Below are 18 crystals that contain arsenic. Their formation energy, volume per atom and density come from calculations with PBEsol, run in VASP 6.6.1. Keep in mind that the mean atomic mass is fixed by the formula. It is not an outcome of the calculations.

| crystal | structure | formation energy (eV/atom) | mean atomic mass (u) | volume per atom (Å³) | density (g/cm³) |
|---|---|---|---|---|---|
| CaAs2O6 | P-31m | −1.8979 | 31.8 | 11.61 | 4.5 |
| MnAs | NiAs type | −0.2374 | 64.9 | 14.78 | 7.3 |
| Nb4AsP3 | Cc | −1.0070 | 67.4 | 15.93 | 7.0 |
| Al4In2As3N3 | Cm | −0.4479 | 50.4 | 17.40 | 4.8 |
| Ga3Sb2AsN2 | Cm | −0.0494 | 69.5 | 18.42 | 6.3 |
| AlCd3Au3As | Pmm2 | −0.0962 | 128.8 | 18.43 | 11.6 |
| SrPt2As2 | P4/nmm | −0.7762 | 125.5 | 19.59 | 10.6 |
| Ge6BiAs | R3m | 0.2363 | 90.0 | 20.78 | 7.2 |
| Al6GaInAs2P6 | Cm | −0.4604 | 42.6 | 21.58 | 3.3 |
| Ga5As4P | R3m | −0.3255 | 67.9 | 22.14 | 5.1 |
| SrAs2S6 | P-31m | −0.3399 | 47.8 | 23.13 | 3.4 |
| Al3BSb2As2 | Pmm2 | 0.0156 | 60.6 | 23.30 | 4.3 |
| AlGaInAs2P | Pm | −0.3227 | 65.4 | 23.61 | 4.6 |
| Ga3In2As5 | Imm2 | −0.2515 | 81.3 | 24.80 | 5.4 |
| Ga3In3As5P | Pmm2 | −0.2371 | 79.9 | 24.92 | 5.3 |
| AgSnAs | P4_2/mmc | 0.2338 | 100.5 | 25.47 | 6.6 |
| Al5GaSb3As3 | Pm | −0.2285 | 66.2 | 25.94 | 4.2 |
| InAs | zinc blende | −0.1973 | 94.9 | 28.25 | 5.6 |

The density and the mean atomic mass tend to move together. A crystal with a higher density usually has a higher mean atomic mass as well. Not every pair fits. Compare MnAs (density 7.3 g/cm³, mean atomic mass 64.9 u) with Ga3In2As5 (density 5.4 g/cm³, mean atomic mass 81.3 u). The density is higher for MnAs, and yet the mean atomic mass is lower.

Compare Ga3In2As5 with MnAs. The atoms of Ga3In2As5 are heavier, but they also occupy more space: 24.80 Å³ against 14.78 Å³. Since density is the mean atomic mass over the volume per atom, Ga3In2As5 ends up less dense. Al4In2As3N3 and Al5GaSb3As3 also go against the tendency. With 4.8 g/cm³, the density of Al4In2As3N3 is higher than the 4.2 g/cm³ of Al5GaSb3As3. Its mean atomic mass, however, is lower, at 50.4 u compared with 66.2 u. At first sight it is odd that Al5GaSb3As3 is less dense than Al4In2As3N3, since its atoms are heavier. The volume per atom explains it. It is 25.94 Å³ for Al5GaSb3As3 and 17.40 Å³ for Al4In2As3N3. Because density is mass over volume, this difference outweighs the larger mass. The density is highest for AlCd3Au3As (11.6 g/cm³) and lowest for Al6GaInAs2P6 (3.3 g/cm³).